This table holds calculated Debye temperature and formation energy for 6 crystals that contain germanium. The calculations used LDA and were run in CP2K.

| crystal | elastic Debye temperature (K) | formation energy (eV/atom) |
|---|---|---|
| Si4Ge6SnPb (Pmm2) | 358 | 0.0813 |
| Ge2SeS (R-3m) | 386 | -0.2743 |
| GeSn2TeSe3 (Cm) | 194 | -0.2200 |
| Ge3SnTe4 (C2/m) | 271 | -0.0959 |
| Ge4Sn (I-4m2) | 320 | 0.0432 |
| HgGeTeSe (P4/mmm) | 216 | -0.0828 |

We find no clear trend of the Debye temperature with the formation energy in this set. Mean formation energy: -0.1924 eV/atom for the 3 crystals that contain selenium, 0.0095 eV/atom for the rest. The formation energy ranges from -0.2743 eV/atom for Ge2SeS to 0.0813 eV/atom for Si4Ge6SnPb.